Calculated minimum direct gap, Debye temperature and effective electron mass for crystals that contain calcium

All 17 crystals that contain calcium in the table were calculated in the unnamed plane-wave code with PBEsol, and the minimum direct gap, Debye temperature and effective electron mass given are the resulting values.

\begin{tabular}{lrrr}
\hline
crystal & minimum direct gap (eV) & elastic Debye temperature (K) & electron mass (mₑ) \\
\hline
Ca2AuBrO2 (R-3m) & 2.77 & 252.3 & 0.525 \\
Ca2LaTaO6 (C2/m) & 3.62 & 413.4 & 0.776 \\
Sr2Ca2BiSbO (I4mm) & 0.80 & 271.5 & 0.162 \\
SrCaSn2O6 (P4/mmm) & 2.47 & 548.1 & 0.210 \\
Ca3GeSe4 (Pmmm) & 1.39 & 320.5 & 0.155 \\
SrCaTi2O6 (P4/mmm) & 2.16 & 724.0 & 0.534 \\
Ca2In2O5 (Pmm2) & 1.39 & 353.5 & 0.275 \\
SrCaCd4P4 (C2/m) & 0.81 & 313.9 & 0.098 \\
SrCa2F6 (P-3m1) & 7.21 & 439.9 & 0.535 \\
CaCdSn2P4 (I-4) & 0.76 & 221.4 & 0.111 \\
SrCaMg4Sb4 (P2/m) & 0.79 & 277.0 & 0.286 \\
Ba2CaTi3O9 (Cmmm) & 1.94 & 626.8 & 0.559 \\
SrCaZr2O6 (Fm-3m) & 3.30 & 597.0 & 0.496 \\
Ba2CaTi3O9 (P-3m1) & 2.00 & 645.0 & 0.556 \\
CaHgSO (P6\_3mc) & 0.75 & 226.6 & 0.165 \\
Ca3PbF8 (Pm-3m) & 5.56 & 375.8 & 1.092 \\
Ca3ZnO4 (P4/mmm) & 2.67 & 613.6 & 0.385 \\
\hline
\end{tabular}

- Of all the entries, SrCa2F6 comes out with the largest minimum direct gap (7.21 eV) and CaHgSO with the smallest minimum direct gap (0.75 eV).
- On the whole, crystals with a larger minimum direct gap also have a larger effective electron mass, though the trend is not strict.
- One exception is SrCaZr2O6 against Ba2CaTi3O9 (Cmmm): SrCaZr2O6 has the larger minimum direct gap (3.30 eV against 1.94 eV), yet its effective electron mass is smaller, at 0.496 mₑ compared with 0.559 mₑ.
- SrCaCd4P4 and CaHgSO go against the tendency as well. With 0.81 eV, SrCaCd4P4 has the larger minimum direct gap (the figure for CaHgSO is 0.75 eV), but at 0.098 mₑ its effective electron mass is smaller than that of CaHgSO, 0.165 mₑ.